Comparison of crystals with the Heusler structure by maximum atomic spin moment and Fermi velocity

We calculate maximum atomic spin moment and Fermi velocity for 19 crystals with the Heusler structure with PBEsol, using VASP, and list them below.

```
crystal	max. spin moment of an atom (μB)	mean Fermi velocity (×10⁵ m/s)
TbGaAg2	5.8	1.33
FeCoNi2	2.7	1.91
TiMnCo2	3.0	2.85
MnGaPd2	3.8	6.43
CoCu2Sn	0.8	3.88
MnAlCo2	2.6	1.53
TbInAu2	5.7	1.74
CdFe2Ru	2.7	1.87
Ni2ReSn	0.8	2.19
MnAg2Si	3.8	6.64
CrRu2Si	2.1	1.29
TaRu2W	0.1	2.70
FeNi2Si	2.6	3.35
VCo2Ge	1.0	1.62
Co2RuSi	1.3	2.11
CoW2Mo	1.1	2.52
TbZn2In	5.7	1.26
Co2WSi	0.4	2.02
AlFeCo2	2.7	5.94
```

The Fermi velocity ranges from 1.26 ×10⁵ m/s for TbZn2In to 6.64 ×10⁵ m/s for MnAg2Si. Sorted by Fermi velocity, the crystals show no clear pattern in maximum atomic spin moment. The 4 crystals that contain manganese have a mean Fermi velocity of 4.36 ×10⁵ m/s, the rest 2.38 ×10⁵ m/s.